Linear thermal expansion coefficient at 300 K and elastic constant C33 for a set of crystals that contain barium

For 11 crystals that contain barium we tabulate the linear thermal expansion coefficient at 300 K and elastic constant C33. These are computed results, obtained with PBEsol using Quantum ESPRESSO.

<table>
<tr><th>crystal</th><th>structure</th><th>linear thermal expansion at 300 K (×10⁻⁶/K)</th><th>C33 (GPa)</th></tr>
<tr><td>BaSrCl4</td><td>P4/mmm</td><td>22.65</td><td>65.0</td></tr>
<tr><td>BaAl4</td><td>I4/mmm</td><td>14.27</td><td>116.2</td></tr>
<tr><td>BaICl</td><td>P4/nmm</td><td>26.36</td><td>49.6</td></tr>
<tr><td>BaSe3</td><td>P-42_1m</td><td>20.95</td><td>53.5</td></tr>
<tr><td>BaMg2As2</td><td>P-3m1</td><td>12.80</td><td>91.4</td></tr>
<tr><td>Ba2SbCl</td><td>R-3m</td><td>28.45</td><td>22.2</td></tr>
<tr><td>Ba2PCl</td><td>R-3m</td><td>20.00</td><td>38.6</td></tr>
<tr><td>BaCuSF</td><td>P4/nmm</td><td>21.24</td><td>100.1</td></tr>
<tr><td>BaZn2Si2</td><td>I4/mmm</td><td>14.32</td><td>126.1</td></tr>
<tr><td>BaZrO3</td><td>I4/mcm</td><td>8.86</td><td>319.6</td></tr>
<tr><td>Ba2Hg</td><td>I4/mmm</td><td>18.31</td><td>24.3</td></tr>
</table>

The linear thermal expansion coefficient at 300 K ranges from 8.86 ×10⁻⁶/K for BaZrO3 up to 28.45 ×10⁻⁶/K for Ba2SbCl. As a general trend, a crystal with a larger linear thermal expansion coefficient at 300 K tends to have a lower elastic constant C33. Compare BaSrCl4 with Ba2Hg. The linear thermal expansion coefficient at 300 K is 22.65 ×10⁻⁶/K for BaSrCl4 and 18.31 ×10⁻⁶/K for Ba2Hg, so BaSrCl4 has the larger linear thermal expansion coefficient at 300 K, but its elastic constant C33 is higher: 65.0 GPa against 24.3 GPa. Averaged over the 4 crystals that contain chlorine, the linear thermal expansion coefficient at 300 K is 24.36 ×10⁻⁶/K. For the remaining crystals it is 15.82 ×10⁻⁶/K.